**Calculated band gaps of crystals with the spinel structure**

Using WC as implemented in FLEUR, the band gaps were computed for 9 crystals with the spinel structure. The table summarizes these values. The crystal structures were relaxed beforehand with a different method, PBEsol. The mean atomic mass is derived from the composition given by the formula, not from any calculation.

```
crystal	band gap (eV)	mean atomic mass (u)
MgAl2O4	5.2	20
Mg2SiO4	4.9	20
Mg2GeO4	3.2	26
ZnGa2O4	2.5	38
Ge2SiN4	1.6	33
ZnCo2S4	0.6	44
Y2CdSe4	0.5	87
FeCo2S4	0.0	43
Mn2SiO4	0.0	29
```

Grouping the table shows a difference in band gap: a mean of 4.4 eV for the 3 crystals that contain magnesium, and 0.9 eV for the rest. The band gap and the mean atomic mass tend to move in opposite directions: most crystals with a larger band gap have a lower mean atomic mass. Not every pair follows this rule. With 0.6 eV against 0.0 eV, ZnCo2S4 has a larger band gap than Mn2SiO4, but its mean atomic mass is higher: 44 u compared with 29 u.